The table lists volume per atom and density for 9 crystals that contain lead, calculated with PET-OMat-S in UPET. Unlike the other quantities, the mean atomic mass requires no calculation beyond the formula.

| crystal | structure | volume per atom (Å³) | mean atomic mass (u) | density (g/cm³) |
|---|---|---|---|---|
| Mg4PbSb2P2 | P4/mmm | 27.60 | 67.8 | 4.1 |
| GeSn2Pb5 | P3m1 | 39.24 | 168.3 | 7.1 |
| HfPbN2 | P4/nmm | 16.43 | 103.4 | 10.5 |
| Na6WPbO8 | P2 | 13.19 | 41.1 | 5.2 |
| CaZr2PbO6 | P4/mmm | 14.41 | 52.6 | 6.1 |
| Pb5Te2Se2S | R3m | 31.46 | 148.1 | 7.8 |
| Zn2Pb4Te5Se | Pm | 34.46 | 139.7 | 6.7 |
| Zr2SiPb | Pmn2_1 | 21.57 | 104.4 | 8.0 |
| CaTi2PbO6 | Pmm2 | 13.60 | 43.9 | 5.4 |

The largest volume per atom in the table belongs to GeSn2Pb5 (39.24 Å³), the smallest volume per atom to Na6WPbO8 (13.19 Å³). Where the mean atomic mass is higher, the volume per atom is mostly larger as well. The tendency does not hold in every case. Compare HfPbN2 and Mg4PbSb2P2: the former has the higher mean atomic mass (103.4 u against 67.8 u), but its volume per atom is smaller (16.43 Å³ against 27.60 Å³). Splitting the table into the 3 crystals that contain oxygen and the rest gives a mean volume per atom of 13.73 Å³ for the first group and 28.46 Å³ for the second.